**Calculated density of states near the Fermi level and work function of films that contain hafnium**

Using optB88-vdW in CP2K, we obtain the density of states near the Fermi level and work function of 10 films that contain hafnium. The table below lists the results. A relaxation with r2SCAN provides the crystal structures used here.

| crystal | crystal structure | film | DOS within 0.2 eV of the Fermi level (states/eV per atom) | work function (eV) |
|---|---|---|---|---|
| HfReSi(10-10) | P-62m | 6.0 Å | 0.630 | 4.487 |
| HfNb2MoC4(010) | C2/m | 7.9 Å | 0.529 | 4.094 |
| HfGaNi(10-10) | P-62m | 17.6 Å | 0.508 | 4.217 |
| ZrHf4N5(010) | Immm | 4.5 Å | 0.495 | 3.083 |
| ZrHfN2(11-20) | P-6m2 | 7.9 Å | 0.485 | 4.012 |
| ZrHfTiN3(11-20) | P3m1 | 9.4 Å | 0.400 | 3.304 |
| HfMo2Si6(001) | C222 | 13.0 Å | 0.394 | 4.500 |
| HfTiCN(110) | P4/mmm | 4.4 Å | 0.350 | 3.090 |
| Hf3Ti2C5(010) | Immm | 9.0 Å | 0.167 | 4.395 |
| HfB2(10-11) | P6/mmm | 19.2 Å | 0.160 | 4.665 |

Across the table, the work function gives no clear indication of the density of states near the Fermi level. The mean density of states near the Fermi level is 0.306 states/eV per atom among the 3 crystals that contain titanium and 0.457 states/eV per atom among the others. The density of states near the Fermi level ranges from 0.160 states/eV per atom for HfB2(10-11) to 0.630 states/eV per atom for HfReSi(10-10). A close match in work function, 4.487 eV for HfReSi(10-10) and 4.500 eV for HfMo2Si6(001), comes here with a clear gap in density of states near the Fermi level, 0.630 states/eV per atom against 0.394 states/eV per atom.